Table below has 7 elemental crystals. Columns: elastic constant C12, shear modulus, density and elastic constant C11. All values calculated with BLYP in SIESTA 5.4.2.

```json
[
  {"crystal": "C (diamond)", "C12 (GPa)": 90, "shear modulus (GPa)": 487.06, "density (g/cm³)": 3.3, "C11 (GPa)": 991.0},
  {"crystal": "Ru (fcc)", "C12 (GPa)": 195, "shear modulus (GPa)": 153.18, "density (g/cm³)": 11.5, "C11 (GPa)": 401.9},
  {"crystal": "Fe (bcc)", "C12 (GPa)": 153, "shear modulus (GPa)": 38.87, "density (g/cm³)": 7.8, "C11 (GPa)": 207.7},
  {"crystal": "Cu (hcp)", "C12 (GPa)": 113, "shear modulus (GPa)": 38.70, "density (g/cm³)": 8.5, "C11 (GPa)": 176.8},
  {"crystal": "Ti (fcc)", "C12 (GPa)": 98, "shear modulus (GPa)": 32.52, "density (g/cm³)": 4.5, "C11 (GPa)": 128.4},
  {"crystal": "Mg (hcp)", "C12 (GPa)": 19, "shear modulus (GPa)": 17.52, "density (g/cm³)": 1.7, "C11 (GPa)": 53.6},
  {"crystal": "Na (bcc)", "C12 (GPa)": 8, "shear modulus (GPa)": 3.81, "density (g/cm³)": 1.0, "C11 (GPa)": 11.3}
]
```

Sorting by elastic constant C12 roughly sorts by density too. A higher elastic constant C12 mostly goes with a higher density. Fe is an exception with respect to Cu. Its elastic constant C12 is higher (153 GPa against 113 GPa), but its density is lower (7.8 g/cm³ against 8.5 g/cm³). Ru has the highest density in the table, 11.5 g/cm³. Na has the lowest, 1.0 g/cm³.